### Density, density of states near the Fermi level, lattice parameter b and lattice parameter a for a set of crystals of space group Pmmm that contain aluminium

Calculations with PBEsol in CP2K were performed for 6 crystals of space group Pmmm that contain aluminium, and the resulting density, density of states near the Fermi level, lattice parameter b and lattice parameter a are collected in the table below.

```
crystal   density (g/cm³)  DOS within 0.2 eV of the Fermi level (states/eV per atom)   b (Å)  a (Å)
AlFePtRh           11.605                                                       0.74  4.0013   3.40
NbAlCuRu            8.164                                                       0.52  4.2469   3.09
AlFeNiRh            8.162                                                       0.86  3.8304   3.34
TiTaAl2             7.260                                                       0.64  4.0797   2.82
Al4CoNi3            6.088                                                       0.50  4.0632   2.83
Ti2AlGa             5.143                                                       0.80  3.9904   2.80
```

Crystals with a higher density mostly have a larger lattice parameter a as well. NbAlCuRu and AlFeNiRh run against this tendency. Although NbAlCuRu has the higher density (8.164 g/cm³, compared with 8.162 g/cm³ for AlFeNiRh), its lattice parameter a of 3.09 Å is smaller than the 3.34 Å of AlFeNiRh. The largest lattice parameter a in the table is found for AlFePtRh (3.40 Å), the smallest for Ti2AlGa (2.80 Å).